# Table of band gaps for crystals that contain scandium

In this exercise we work with 15 crystals that contain scandium, whose band gaps were computed at the LDA level in Quantum ESPRESSO 7.5. These values were computed on structures relaxed beforehand with r2SCAN. Only the mean atomic mass was obtained without calculation, simply from the formula.

```
crystal     structure  mean atomic mass (u)  band gap (eV)
Sc2InN3        I4/mmm                  41.1           0.45
CuScO2       P6_3/mmc                  35.1           2.30
Sc3Al2InN6       Pmm2                  32.3           0.91
YScBN3           Imm2                  31.1           0.81
YScGaN3          Imm2                  40.9           0.82
ScHfSb         P4/nmm                 115.1           0.00
ScAl2InN4        P3m1                  33.7           1.70
ScInO3           P3m1                  41.6           2.13
ScAlCd4O7    P6_3/mmc                  48.7           0.32
KScF4           I-4m2                  26.7           5.72
Sc2GeS4         I-4m2                  41.5           0.45
Sc2In        P6_3/mmc                  68.2           0.00
Sc5In3N8         P3m1                  42.6           0.87
YSc2AlO6          R-3                  30.2           4.26
Y2Sc3N5          Immm                  38.3           0.00
```

Next, set band gap against mean atomic mass. On the whole, the crystals with a larger band gap are those with a lower mean atomic mass. ScInO3 runs against this trend. Its band gap is larger than that of YScBN3 (2.13 eV against 0.81 eV), yet its mean atomic mass is higher (41.6 u against 31.1 u). Another exception appears with Sc5In3N8 and Y2Sc3N5: Sc5In3N8 has the larger band gap (0.87 eV against 0.00 eV), yet its mean atomic mass is higher than that of Y2Sc3N5 (42.6 u against 38.3 u).

Usually the band gaps obtained with LDA fall below the measured ones.